Table of ionisation energy and electron affinity: films that contain silicon

Each row below is one of 7 films that contain silicon, with its ionisation energy and electron affinity as calculated by SIESTA 5.4.2 using PBEsol. The structures used here were relaxed beforehand with PBE.

| crystal | crystal structure | film | ionisation energy (eV) | electron affinity (eV) |
|---|---|---|---|---|
| Ge2SiN4(010) | P2_1/m | 4.6 Å | 6.0 | 5.51 |
| ZnSiN2(11-20) | P3m1 | 4.6 Å | 5.7 | 4.47 |
| SiGe3(11-20) | R3m | 12.0 Å, H-capped | 4.3 | 3.47 |
| ZrSiC2(11-20) | R3m | 9.9 Å | 3.3 | 2.60 |
| Si2C(100) | Imm2 | 8.1 Å | 5.1 | 5.02 |
| Li2ZnSi3(11-20) | P3m1 | 4.1 Å | 3.6 | 3.49 |
| WSiC2(11-20) | R3m | 6.2 Å | 4.6 | 4.53 |

On the whole, ionisation energy and electron affinity rise together here: a higher ionisation energy usually comes with a larger electron affinity. One exception is ZnSiN2(11-20). Its ionisation energy is higher than that of Si2C(100) (5.7 eV against 5.1 eV), yet its electron affinity is smaller (4.47 eV against 5.02 eV).